Calculated values of the mean nearest-neighbour distance, work function and density of states near the Fermi level are given below for 10 films with (110) faces. They were obtained with r2SCAN+D3(BJ), using the unnamed code.

```
crystal,crystal structure,film,mean nearest-neighbour distance (Å),work function (eV),DOS within 0.2 eV of the Fermi level (states/eV per atom)
Zr4AgAu(110),P4/mmm,4.6 Å,2.84,4.002,1.23
Zr3Si(110),P4_2/n,7.7 Å,2.75,3.364,0.91
LiAl(110),Fd-3m,20.2 Å,2.70,4.112,0.16
LiAg(110),CsCl type,6.7 Å,2.63,3.539,0.28
TiAlCu2(110),Heusler,6.3 Å,2.55,4.602,0.79
AgSe(110),zinc blende,6.3 Å,2.52,5.926,1.39
TaC(110),rock salt,11.0 Å,2.17,4.011,0.34
TaNbC2(110),P4/mmm,4.5 Å,2.14,3.251,0.37
TiMoN(110),I4_1md,7.4 Å,1.98,3.440,0.77
IrO2(110),rutile,9.5 Å,1.95,5.989,0.59
```

At one end of the range lies IrO2(110), with a work function of 5.989 eV, and at the other end lies TaNbC2(110), with a work function of 3.251 eV. The values of the mean nearest-neighbour distance are scattered without apparent order when they are set against the work function.